**Computed band gap and mean nearest-neighbour distance for single layers**

For 13 single layers, the band gap and mean nearest-neighbour distance were calculated with RPBE using VASP and are given below.

| crystal | band gap (eV) | mean nearest-neighbour distance (Å) |
|---|---|---|
| NiO | 0.000 | 1.9372 |
| NbSnTe4 | 0.000 | 2.8651 |
| NbSnS4 | 0.000 | 2.5267 |
| ReMoS4 | 0.000 | 2.4042 |
| Si | 0.000 | 2.2635 |
| NbSnSe4 | 0.000 | 2.6614 |
| GeSeS | 0.224 | 2.5127 |
| GeSnTe2 | 0.989 | 2.8510 |
| MoTe2 | 1.021 | 2.7504 |
| Ga2SeS | 1.881 | 2.4525 |
| Hf2BrN2Cl | 2.201 | 2.3778 |
| MgO | 2.864 | 2.0155 |
| CaBr2 | 5.129 | 2.9736 |

A plot of the band gap against the mean nearest-neighbour distance would show no clear trend for this set.